Calculations with AM05, performed in VASP 6.6.1, yield the volume per atom and formation energy of the 17 crystals of three elements listed below. The mean atomic mass given in the table is not a result of the calculations but follows directly from the chemical formula.

| crystal | volume per atom (Å³) | mean atomic mass (u) | formation energy (eV/atom) |
|---|---|---|---|
| LuPdGe (P6_3mc) | 18.22 | 118.0 | −0.9177 |
| GeSb2S4 (I-4m2) | 22.56 | 63.5 | −0.1269 |
| GeSnTe2 (P4/mmm) | 28.62 | 111.6 | −0.1526 |
| Ta3AlC2 (P6_3/mmc) | 13.01 | 99.0 | −0.6246 |
| HfWN2 (C2/m) | 10.66 | 97.6 | −0.9286 |
| Al2Ni3Cu (P-6m2) | 11.50 | 48.9 | −0.4130 |
| In2Ni3Au (P6/mmm) | 16.31 | 100.4 | −0.0384 |
| Zn4GaRe (F-43m) | 13.76 | 86.2 | 0.2981 |
| AlCuSn (I4mm) | 17.55 | 69.7 | 0.0695 |
| Ta3NbC4 (P2/c) | 10.96 | 85.5 | −0.6234 |
| NiRuGe (P4/nmm) | 12.80 | 77.5 | −0.1407 |
| In2Ni3Sn (P6/mmm) | 16.68 | 87.4 | −0.2538 |
| Y3Zn2Ag (P4/mmm) | 22.25 | 84.2 | −0.3404 |
| BaMgSi (P4/nmm) | 27.43 | 63.2 | −0.4003 |
| TaMo3C4 (Pm-3m) | 10.30 | 64.6 | −0.0922 |
| Sn2Sb2Se5 (Cm) | 27.75 | 97.3 | −0.3136 |
| LaGa3Pt (I4mm) | 19.57 | 108.6 | −0.8457 |

For the crystals in the table, the volume per atom does not follow the mean atomic mass in any evident way. A mean volume per atom of 11.42 Å³ is found for the 3 crystals that contain carbon, and one of 18.98 Å³ for the rest.